Calculated work function and density of states near the Fermi level of films with (11-20) faces

Here 12 films with (11-20) faces are set out with their work function and density of states near the Fermi level. None of these figures is measured: each was computed with r2SCAN+SOC in the unnamed plane-wave code. Before these calculations were made, each structure was relaxed using PBE.

| crystal | crystal structure | film | work function (eV) | DOS within 0.2 eV of the Fermi level (states/eV per atom) |
|---|---|---|---|---|
| Cu2TeSe(11-20) | P-6m2 | 10.1 Å | 5.2 | 0.55 |
| InBP2(11-20) | P3m1 | 5.5 Å | 5.1 | 0.23 |
| ZnSiSb2(11-20) | R3m | 6.4 Å | 5.0 | 0.52 |
| CoNiSi3Ge(11-20) | R3m | 5.8 Å | 4.9 | 0.58 |
| WSi3C4(11-20) | P3m1 | 7.8 Å | 4.8 | 0.22 |
| Si4Ge2SnC3(11-20) | R3m | 5.3 Å | 4.6 | 0.20 |
| TaN(11-20) | WC type | 10.3 Å | 4.6 | 0.40 |
| AuPdSn2(11-20) | P-3m1 | 8.5 Å | 4.5 | 0.61 |
| SiGe2Pb(11-20) | P3m1 | 10.6 Å | 4.3 | 0.31 |
| Ag2F(11-20) | CdI2 type | 4.6 Å | 4.3 | 0.24 |
| TaMoCN(11-20) | P3m1 | 5.9 Å | 3.8 | 0.38 |
| LiZr3Hf2(11-20) | – | 10 Å, Li at the surface | 3.2 | 1.02 |

The density of states near the Fermi level is highest for LiZr3Hf2(11-20) (1.02 states/eV per atom) and lowest for Si4Ge2SnC3(11-20) (0.20 states/eV per atom). No clear tendency links the work functions to the densities of states near the Fermi level of these crystals. If we group together the 3 crystals that contain carbon, their densities of states near the Fermi level average 0.27 states/eV per atom. The other crystals average 0.50 states/eV per atom.